**Crystals that contain silicon and their maximum zone-centre phonon frequency without LO shift, volume per atom and bulk modulus**

Here we have 7 crystals that contain silicon, and for each of them the maximum zone-centre phonon frequency without LO shift, volume per atom and bulk modulus as calculated with MACE-MPA-0. The calculations were run in MACE.

| crystal | structure | max. phonon at Γ, no LO shift (cm⁻¹) | volume per atom (Å³) | bulk modulus (GPa) |
|---|---|---|---|---|
| WSiGe | I4mm | 302 | 14.41 | 213.6 |
| PdPtSi2 | Pmc2_1 | 348 | 14.98 | 166.2 |
| VCoSi2 | P2_1 | 433 | 12.00 | 189.7 |
| Nb3NiSi4 | Pm | 443 | 14.60 | 195.6 |
| HfTa6SiC4 | P-6m2 | 586 | 13.49 | 262.1 |
| NbSi4C5 | P3m1 | 823 | 11.36 | 180.4 |
| MgSi2SnO7 | C2 | 1111 | 11.63 | 149.6 |

- The maximum zone-centre phonon frequency without LO shift spans from 302 cm⁻¹ for WSiGe up to 1111 cm⁻¹ for MgSi2SnO7.
- As a rule, though not a strict one, the crystals with a higher maximum zone-centre phonon frequency without LO shift are those with a smaller volume per atom.
- PdPtSi2 does not fit this tendency: its maximum zone-centre phonon frequency without LO shift is higher than that of WSiGe (348 cm⁻¹ against 302 cm⁻¹), yet its volume per atom is larger (14.98 Å³ against 14.41 Å³).